The table lists the lattice parameter c and volume per atom of 15 crystals of space group I-42d, calculated with PBE+D3(BJ) in CP2K 2026.2.

| crystal | c (Å) | volume per atom (Å³) |
|---|---|---|
| InCuSe2 | 11.6782 | 24.577 |
| AlAgSe2 | 10.9015 | 24.452 |
| InAlSb2 | 12.6756 | 32.038 |
| LiAlTe2 | 11.7500 | 28.844 |
| LiInTe2 | 12.6595 | 32.032 |
| GaCuS2 | 10.5280 | 18.590 |
| TlCuSe2 | 11.8605 | 25.758 |
| LiGaTe2 | 11.8701 | 28.979 |
| SiS2 | 8.8339 | 21.002 |
| ZnSnAs2 | 11.8316 | 25.565 |
| InCuTe2 | 12.4803 | 30.358 |
| GaInSb2 | 12.6592 | 32.080 |
| MgGeAs2 | 11.1430 | 24.807 |
| ZnGeAs2 | 11.2485 | 22.794 |
| GaCuSe2 | 11.1517 | 22.062 |

The volume per atom and the lattice parameter c mostly rise together across the table. AlAgSe2 and GaCuSe2 run against this tendency: AlAgSe2 has the larger volume per atom (24.452 Å³ against 22.062 Å³), yet its lattice parameter c is smaller, 10.9015 Å against 11.1517 Å.

The comparison of MgGeAs2 with ZnGeAs2 gives one more exception. Although MgGeAs2 has the larger volume per atom (24.807 Å³ against 22.794 Å³), its lattice parameter c is smaller than that of ZnGeAs2 (11.1430 Å against 11.2485 Å). For the rest of the table the mean volume per atom is 24.285 Å³, compared with 30.217 Å³ for the 5 crystals that contain indium.